Calculated values: band gap on the k-point mesh and maximum atomic spin moment of crystals of space group R-3c

For 13 crystals of space group R-3c I calculated band gap on the k-point mesh and maximum atomic spin moment with r2SCAN. The runs were done in VASP, and the results are in the table. The structures had been relaxed with PBE+U beforehand. A gap below 0.1 eV counts as zero. Mean atomic mass is fixed by composition and is listed for reference, not as a result.

| crystal | gap on the k-point mesh (eV) | mean atomic mass (u) | max. spin moment of an atom (μB) |
|---|---|---|---|
| Ca3ScFeO6 | 1.51 | 28.8 | 4.0 |
| Ca3FeCoO6 | 0.00 | 30.1 | 4.0 |
| Ca3CrCdO6 | 0.00 | 34.6 | 2.1 |
| NiCuF3 | 0.68 | 35.8 | 1.7 |
| Sr3VMnO6 | 0.24 | 42.2 | 4.4 |
| Sr4VO6 | 0.71 | 45.2 | 0.9 |
| Sr3MnRuO6 | 0.00 | 46.8 | 4.3 |
| Sr3VPdO6 | 0.18 | 46.9 | 2.4 |
| BaSr3VO6 | 0.45 | 49.7 | 0.9 |
| Sr3FeIrO6 | 0.99 | 55.2 | 4.0 |
| Ba3LaNiO6 | 0.00 | 64.1 | 1.1 |
| Ba3VPtO6 | 0.91 | 68.5 | 2.5 |
| Ba3MnPtO6 | 2.01 | 68.9 | 4.5 |

Knowing the band gap on the k-point mesh of a crystal here tells you little about its maximum atomic spin moment. 3 of the crystals contain manganese. Their mean maximum atomic spin moment is 4.4 μB, compared with 2.4 μB for the rest.